# Calculated electron affinity, ionisation energy, surface energy and band gap for films that contain sulfur

We calculated the electron affinity, ionisation energy, surface energy and band gap of 9 films that contain sulfur with PBEsol in GPAW, and the table collects the results.

| crystal | crystal structure | film | electron affinity (eV) | ionisation energy (eV) | surface energy (J/m²) | band gap (eV) |
|---|---|---|---|---|---|---|
| HgS(110) | zinc blende | 6.3 Å | 4.7 | 5.54 | 0.3 | 0.88 |
| MgCdS2(110) | P4/mmm | 15.9 Å | 4.6 | 4.85 | 0.4 | 0.21 |
| RhSbS(001) | P2_13 | 6.0 Å | 4.5 | 4.82 | 1.1 | 0.30 |
| Li2Ga2Se3S(010) | Cm | 7.9 Å | 4.3 | 5.65 | 0.2 | 1.37 |
| AgBi2S3Cl(010) | P2_1/m | 9.9 Å | 4.1 | 5.23 | 0.5 | 1.12 |
| Zn2CdSeS2(100) | Imm2 | 3.9 Å | 3.5 | 5.81 | 0.4 | 2.31 |
| ZnCd2Te2S(11-20) | P3m1 | 4.3 Å | 3.4 | 5.54 | 0.2 | 2.11 |
| PbSO3(010) | P2_1/m | 10.6 Å | 2.8 | 5.81 | 0.5 | 2.96 |
| BaAg2S2(11-20) | P-3m1 | 6.5 Å | 2.8 | 3.94 | 0.5 | 1.14 |

- Comparing any two crystals, the one with the larger electron affinity usually has the smaller band gap.
- Zn2CdSeS2(100) and BaAg2S2(11-20) go against this tendency: Zn2CdSeS2(100) has the larger electron affinity (3.5 eV against 2.8 eV), yet its band gap, 2.31 eV, is larger than that of BaAg2S2(11-20), 1.14 eV.
- Among these crystals, MgCdS2(110) has the smallest band gap, 0.21 eV, while that of PbSO3(010) is largest, 2.96 eV.